# Computed outward shift of the neighbours, maximum shift of a host atom and defect formation energy for a set of point defects in crystals that contain germanium

We calculated the outward shift of the neighbours, maximum shift of a host atom and defect formation energy of 17 point defects in crystals that contain germanium with PBE in VASP 6.6.1. The results are collected in the table below.

| crystal | crystal structure | defect | mean outward shift of neighbours (Å) | max. shift of a host atom (Å) | defect formation energy (eV) |
|---|---|---|---|---|---|
| Si4Ge3Sn | Pm | Ge vacancy (site 1 of 3), +0.75% biaxial strain in the (100) plane, cell of 31 atoms | -0.48 | 2.03 | 1.582 |
| Si2Ge3C | P3m1 | C vacancy, cell of 23 atoms | -0.23 | 1.34 | -1.714 |
| Zr3Ge3N8 | C2 | Ge vacancy (site 2 of 2), cell of 27 atoms | 0.23 | 1.09 | 4.446 |
| SiGeO4 | Pc | O vacancy (site 1 of 4), cell of 23 atoms | -0.24 | 0.66 | 2.869 |
| GeO2 | P4_32_12 | Ge vacancy, cell of 23 atoms | -0.35 | 0.62 | 6.322 |
| HfTi2GeO8 | P2/m | O vacancy (next to 1 Hf and 2 Ti), cell of 23 atoms | 0.27 | 0.35 | 5.288 |
| Si5Ge3 | R3m | Ge vacancy (site 2 of 3), cell of 31 atoms | -0.11 | 0.35 | 3.015 |
| Cs2TiGe3O9 | P6_3/m | O vacancy (next to 2 Ge), cell of 29 atoms | -0.22 | 0.28 | 3.620 |
| Si5Ge | P3m1 | Ge vacancy, cell of 23 atoms | -0.14 | 0.20 | 3.238 |
| Zr2SiGeO8 | Cmm2 | Zr vacancy (site 2 of 2), cell of 23 atoms | 0.12 | 0.16 | 14.682 |
| GeSb2Te2S2 | – | S-on-Te antisite (next to 3 Sb), sheet, cell of 28 atoms | -0.04 | 0.13 | -0.182 |
| GeSn2C | P-4m2 | Sn-on-Ge antisite, cell of 32 atoms | 0.12 | 0.13 | 0.691 |
| SiGe2SnO8 | Pmmm | Ge vacancy (site 2 of 2), cell of 35 atoms | 0.10 | 0.12 | 10.670 |
| La3CuGeSe7 | P6_3 | Ge-on-Se antisite (site 2 of 3), cell of 24 atoms | -0.11 | 0.11 | 3.671 |
| CsRbGeF6 | F-43m | Cs-on-Rb antisite, cell of 36 atoms | 0.05 | 0.05 | -0.092 |
| Si2GeC | R3m | Si-on-Ge antisite, cell of 28 atoms | -0.04 | 0.04 | -0.320 |
| MoSiGe | I4mm | Ge-on-Si antisite, cell of 27 atoms | 0.02 | 0.03 | 0.515 |

Knowing the outward shift of the neighbours of a crystal in this table does not tell us much about its defect formation energy. Two conventions apply to the defect energies: the defects are neutral, and atoms are exchanged with the pure elements.